Calculations with LDA in FLEUR gave the band gaps shown here. The set covers 13 crystals that contain bromine. The crystal structures were relaxed beforehand with r2SCAN. The mean atomic mass is not a calculated result. It follows from the formula.

```
crystal             band gap (eV)  mean atomic mass (u)
Pb2SbBr (P3m1)               0.38                 154.0
Tl6Br5Cl (C2/m)              1.70                 138.4
Cs2PtBr6 (Fm-3m)             1.21                 104.5
LaBr3 (P6_3/m)               2.94                  94.7
AgBr (rock salt)             0.37                  93.9
InBr3 (P6_3/m)               1.84                  88.6
CsCdBr2Cl (P4/mmm)           0.70                  88.1
Ag5Br4F (I4/mmm)             0.00                  87.8
InBi2BrO4 (P4/mmm)           1.41                  84.6
BaBrF (P4/nmm)               4.64                  78.7
La2Br3Cl3 (P-6)              3.26                  78.0
K2SnBr6 (Fm-3m)              0.99                  75.1
InP2BrO4 (P4/mmm)            0.00                  40.1
```

Mean atomic mass: 94.7 u for LaBr3, 93.9 u for AgBr. Band gap: 2.94 eV and 0.37 eV. Close in the first, clearly apart in the second. The mean atomic mass gives no useful guide to the band gap for these crystals.

Band gaps from LDA tend to be smaller than measured band gaps.